A comparison of Young's modulus and electron–phonon coupling constant for crystals that contain niobium

This table gives calculated values of the Young's modulus and electron–phonon coupling constant for 17 crystals that contain niobium, with every calculation done in the unnamed plane-wave code at the PBEsol level.

| crystal | structure | Young's modulus (GPa) | electron–phonon coupling λ |
|---|---|---|---|
| HfNb3CN3 | Pm-3m | 432.15 | 1.8 |
| NbRe2 | CdI2 type | 348.38 | 1.0 |
| NbC | NiAs type | 376.73 | 0.9 |
| NbMoSiC | P-6m2 | 286.02 | 0.8 |
| TiNbSiGe | Cmm2 | 175.04 | 0.8 |
| Nb3W | Fm-3m | 128.89 | 0.7 |
| TiTaNb2C4 | I-4m2 | 551.05 | 0.6 |
| TiNbAlW | P4mm | 198.54 | 0.5 |
| NbAlWC | P-6m2 | 323.17 | 0.4 |
| TaNbW2 | Cmm2 | 250.08 | 0.4 |
| NbMoSi | P-62m | 309.65 | 0.3 |
| Ta2Nb4C3 | P-3m1 | 267.20 | 0.3 |
| NbMo2CN2 | P-6m2 | 600.11 | 0.3 |
| TiNbAlC | P-6m2 | 289.49 | 0.2 |
| NbCo2Rh | P4/mmm | 378.71 | 0.2 |
| BaNaNb2O6 | P4/mmm | 266.94 | 0.2 |
| NbWSi3Ge | P4mm | 377.57 | 0.2 |

Of all the crystals in the table, NbMo2CN2 has the highest Young's modulus at 600.11 GPa, while Nb3W has the lowest Young's modulus at 128.89 GPa. The electron–phonon coupling constant does not follow the Young's modulus in any obvious pattern across this set of crystals.